Values of band gap and volume per atom across crystals with the cubic perovskite structure that contain oxygen

Below are calculated band gap and volume per atom for 8 crystals with the cubic perovskite structure that contain oxygen. The method throughout is r2SCAN+rVV10, and the code is the unnamed code. Keep in mind that the mean atomic mass is fixed by the formula and is not an output of the calculations.

```
crystal  band gap (eV)  mean atomic mass (u)  volume per atom (Å³)
NbPbO3            0.00                  69.6                 13.26
BaZrO3            3.74                  55.3                 14.75
LaAlO3            3.99                  42.8                 10.78
CaTiO3            2.33                  27.2                 11.36
SnPbO3            2.33                  74.8                 13.42
SrPbO3            0.00                  68.6                 14.99
AlInO3            0.00                  38.0                  9.78
SrNbO3            0.00                  45.7                 13.06
```

The largest volume per atom belongs to SrPbO3, with 14.99 Å³, and the smallest volume per atom to AlInO3, with 9.78 Å³. If you sort by mean atomic mass, you will see the volume per atom climb along with it for most of the crystals, though not for every one. For NbPbO3 and BaZrO3 the rule breaks down. The mean atomic mass is 69.6 u for NbPbO3 and 55.3 u for BaZrO3, while the volume per atom is 13.26 Å³ for NbPbO3 and 14.75 Å³ for BaZrO3, so the volume per atom of NbPbO3 is smaller. Split the table in two: the 3 crystals that contain lead average 13.89 Å³ in volume per atom, and the rest average 11.95 Å³.